Table of mean nearest-neighbour distance and density: crystals that contain nickel

The mean nearest-neighbour distance and density of 17 crystals that contain nickel were computed with SevenNet, using SevenNet-l3i5, and are shown in the following table. One column, the mean atomic mass, comes from the formula rather than from the calculations.

```
crystal,structure,mean nearest-neighbour distance (Å),mean atomic mass (u),density (g/cm³)
NiIr11,P-6m2,2.696,181,20.939
Ni5AuSn6,R-3,2.578,100,9.062
Ni2Cu3AgSn2,Pmm2,2.663,82,9.229
CoNiCu4Sn2,Amm2,2.550,76,9.220
Ni3Sn,Pmmn,2.549,74,9.469
Fe2NiRu,P4/mmm,2.508,68,9.291
NiRuSiGe,Pmn2_1,2.403,65,7.864
TiNiGe2,Pmn2_1,2.488,63,7.111
Co2NiGe,Heusler,2.468,62,8.940
NiCu2,C2/m,2.486,62,9.101
Nd2NiO4,I4/mmm,2.114,59,7.392
YAlNi,P-62m,2.692,58,5.297
Al4CoNiRh2,I4mm,2.530,54,6.966
Mn3Ni3GeP2,P-6,2.293,53,7.393
Al4NiMo,I4/mmm,2.565,44,4.226
NiSi,P4/mmm,2.470,43,6.475
Ni3P2O8,P2_1/c,1.671,28,4.242
```

- There is a tendency for the density to be higher when the mean atomic mass is higher.
- One exception is Ni5AuSn6. Its mean atomic mass is higher than that of Fe2NiRu (100 u against 68 u), and still its density, at 9.062 g/cm³, is lower than that of Fe2NiRu, at 9.291 g/cm³.
- The mean density is 5.496 g/cm³ for the 3 crystals that contain aluminium and 8.981 g/cm³ for all others.
- Of the crystals in the table, NiIr11 has the highest density (20.939 g/cm³) and Al4NiMo the lowest (4.226 g/cm³).